I calculated the distance to the site's neighbours and change in volume per atom of 9 caesium-doped crystals with PBE. The program used was VASP. The results are collected in the table.

```
crystal	crystal structure	defect	mean distance to neighbours (Å)	change in volume (%)
RbBi2	cubic Laves	Cs-doped, cell of 24 atoms	4.0985	0.6
BaMg2Bi2	P-3m1	Cs-doped, cell of 30 atoms	3.7075	1.5
KNbSO2	P4mm	Cs-doped, cell of 30 atoms	3.1560	2.9
KO3	I4/mcm	Cs-doped, cell of 32 atoms	3.1059	4.9
Ba2ZrHfO6	Fm-3m	Cs-doped, cell of 40 atoms	3.0774	0.6
K2MgZnF6	Fm-3m	Cs-doped, cell of 30 atoms	2.9673	2.3
Ba2TiNbO6	P4/mmm	Cs-doped, cell of 30 atoms	2.9588	1.3
RbNaH2	P4/mmm	Cs-doped, cell of 32 atoms	2.8985	2.3
BaSrO2	P4/mmm	Cs-doped, cell of 32 atoms	2.8580	0.8
```

The distance to the site's neighbours of Cs-doped KO3 (3.1059 Å) is almost equal to that of Cs-doped Ba2ZrHfO6 (3.0774 Å). Yet the change in volume per atom differs clearly, with 4.9 % for Cs-doped KO3 and 0.6 % for Cs-doped Ba2ZrHfO6. I could not find a clear trend between the distance to the site's neighbours and the change in volume per atom in this table. The 3 crystals that contain potassium have a mean change in volume per atom of 3.4 %. The other crystals have a mean change in volume per atom of 1.2 %.